VASP 6.6.1 was used to calculate defect formation energy and maximum gap near the Fermi level at the PBEsol level for 13 hydrogen interstitials, and the table reports the values obtained.

<table>
<tr><th>crystal</th><th>crystal structure</th><th>defect</th><th>defect formation energy (eV)</th><th>max. gap near the Fermi level (eV)</th></tr>
<tr><td>SiC</td><td>P3m1</td><td>H interstitial, cell of 41 atoms</td><td>2.752</td><td>1.4</td></tr>
<tr><td>GaAlP2</td><td>P-4m2</td><td>H interstitial, cell of 33 atoms</td><td>1.756</td><td>0.8</td></tr>
<tr><td>HfGe5N8</td><td>I-4</td><td>H interstitial, cell of 29 atoms</td><td>0.881</td><td>1.1</td></tr>
<tr><td>RbF</td><td>rock salt</td><td>H interstitial, cell of 33 atoms</td><td>2.587</td><td>2.8</td></tr>
<tr><td>Al2Ga2Sb3P</td><td>P-4m2</td><td>H interstitial, cell of 33 atoms</td><td>1.201</td><td>0.4</td></tr>
<tr><td>Al2AsP</td><td>Pmn2_1</td><td>H interstitial, cell of 33 atoms</td><td>1.894</td><td>0.9</td></tr>
<tr><td>Al5InSb6</td><td>C222</td><td>H interstitial, cell of 25 atoms</td><td>1.201</td><td>0.8</td></tr>
<tr><td>Al3InN4</td><td>Cm</td><td>H interstitial, cell of 33 atoms</td><td>2.194</td><td>2.1</td></tr>
<tr><td>Ca2Ti2MnO8</td><td>C2/m</td><td>H interstitial, cell of 27 atoms</td><td>0.409</td><td>1.1</td></tr>
<tr><td>Al3GaO6</td><td>Pm</td><td>H interstitial, cell of 31 atoms</td><td>2.709</td><td>3.2</td></tr>
<tr><td>KNa4Cl5</td><td>Immm</td><td>H interstitial, cell of 31 atoms</td><td>2.323</td><td>1.9</td></tr>
<tr><td>ZnS</td><td>P4_2/mnm</td><td>H interstitial, cell of 33 atoms</td><td>2.036</td><td>1.3</td></tr>
<tr><td>Si7Ge</td><td>Pm</td><td>H interstitial, cell of 33 atoms</td><td>1.354</td><td>0.3</td></tr>
</table>

The largest maximum gap near the Fermi level in the table belongs to the H interstitial in Al3GaO6 (3.2 eV), the smallest to the H interstitial in Si7Ge (0.3 eV). The data show a tendency for a larger maximum gap near the Fermi level to go with a higher defect formation energy. The tendency does not hold for the H interstitial in Ca2Ti2MnO8 compared with the H interstitial in Si7Ge. Although the maximum gap near the Fermi level of the H interstitial in Ca2Ti2MnO8 is larger (1.1 eV against 0.3 eV), its defect formation energy, 0.409 eV, is lower than the 1.354 eV of the H interstitial in Si7Ge. The H interstitial in HfGe5N8 and the H interstitial in GaAlP2 also run counter to the tendency. Of the two, the H interstitial in HfGe5N8 has the larger maximum gap near the Fermi level (1.1 eV versus 0.8 eV), while its defect formation energy is lower (0.881 eV versus 1.756 eV). Defect energies are for neutral defects and for atoms exchanged with the pure elements.